### Mean nearest-neighbour distance and density of crystals of space group Cm that contain sulfur

The table below lists the mean nearest-neighbour distance and density of 12 crystals of space group Cm that contain sulfur, calculated with r2SCAN in the unnamed code. The mean atomic mass in the table is not a result of the calculations. It follows directly from the formula.

```
crystal,mean atomic mass (u),mean nearest-neighbour distance (Å),density (g/cm³)
Zn2AlAgS3O,47.2,2.0956,4.35
MgCdS2,50.2,2.4720,3.48
AlGaW2S8,60.1,2.3209,5.21
Ge4TeSe2S5,61.4,2.4593,4.70
MgCd5S6,64.9,2.5048,4.33
MgCdTeS,74.1,2.5709,4.30
Cd5Se2S3,81.6,2.5665,5.07
In3Ag5S4,84.3,2.4653,5.44
Pb4Se3S5,102.2,2.7203,6.13
Cd6Te3Se2S,103.9,2.6691,5.52
CdAg2SnTe3S,107.7,2.6171,5.71
Hg4Se3S,133.9,2.6254,7.76
```

Pb4Se3S5 has the largest mean nearest-neighbour distance in the table, 2.7203 Å, and Zn2AlAgS3O the smallest, 2.0956 Å. On the whole, the mean nearest-neighbour distance tends to be larger where the mean atomic mass is higher. Ge4TeSe2S5 and MgCdS2 go against this. The mean atomic mass of Ge4TeSe2S5 is higher (61.4 u against 50.2 u), but its mean nearest-neighbour distance is smaller than that of MgCdS2 (2.4593 Å against 2.4720 Å).